PBE calculations in the unnamed plane-wave code gave the density, band gap and volume per atom listed here for 12 crystals of space group P1. The mean atomic mass is not a calculated result but follows from the formula.

| crystal | density (g/cm³) | band gap (eV) | volume per atom (Å³) | mean atomic mass (u) |
|---|---|---|---|---|
| Ni3Si | 7.728 | 0.0 | 11.0 | 51 |
| Be2SeO4 | 3.119 | 3.5 | 12.2 | 23 |
| Hf2O3 | 9.934 | 0.3 | 13.5 | 81 |
| Pt3RhRuOs11 | 20.692 | 0.0 | 14.5 | 180 |
| Al4B3Sb | 3.651 | 0.0 | 14.9 | 33 |
| Sc3In5N4O4 | 5.364 | 1.2 | 16.0 | 52 |
| Be3TeF4 | 2.723 | 3.9 | 17.6 | 29 |
| ZnInCdAgSe4 | 5.340 | 0.1 | 27.8 | 90 |
| Si4Sn15C | 5.211 | 0.0 | 30.4 | 95 |
| CdS5 | 2.378 | 0.9 | 31.7 | 45 |
| Al3S4I | 2.161 | 2.4 | 32.3 | 42 |
| Rb | 1.495 | 0.0 | 94.9 | 85 |

Where the band gap is larger, the mean atomic mass is usually lower. Hf2O3 goes against this: its band gap is larger than that of Al4B3Sb (0.3 eV against 0.0 eV), yet its mean atomic mass is higher (81 u against 33 u).